For 10 silicon vacancies in crystals that contain germanium, the maximum shift of a host atom and outward shift of the neighbours given in the table were obtained from Tersoff calculations performed with LAMMPS.

```
crystal  crystal structure                                                                 defect  max. shift of a host atom (Å)  mean outward shift of neighbours (Å)
Si4Ge                  R3m                             Si vacancy (site 7 of 8), cell of 29 atoms                          1.129                                  -0.5
Si6Ge                  R3m                            Si vacancy (site 1 of 12), cell of 41 atoms                          0.257                                   0.1
SiGe7                 Pmm2    Si vacancy, +3% biaxial strain in the (100) plane, cell of 31 atoms                          0.247                                   0.2
Si3Ge                  R3m                   Si vacancy (next to 3 Ge and 1 Si), cell of 27 atoms                          0.241                                   0.1
SiGe4                 Imma                                           Si vacancy, cell of 29 atoms                          0.234                                   0.2
SiGe2                 C2/m  Si vacancy, +0.5% biaxial strain in the (001) plane, cell of 35 atoms                          0.217                                   0.2
SiGe                    Cm                             Si vacancy (site 5 of 5), cell of 29 atoms                          0.215                                   0.2
Si2Ge                   Pm                             Si vacancy (site 1 of 8), cell of 23 atoms                          0.212                                   0.2
Si5Ge2                  Cm                            Si vacancy (site 4 of 10), cell of 27 atoms                          0.200                                   0.1
SiGe3                 C2/m                            Si vacancy (next to 4 Ge), cell of 31 atoms                          0.120                                   0.1
```

No systematic connection between the maximum shift of a host atom and the outward shift of the neighbours is apparent in these data. The largest maximum shift of a host atom in the table is found for the Si vacancy in Si4Ge, at 1.129 Å, and the smallest for the Si vacancy in SiGe3, at 0.120 Å.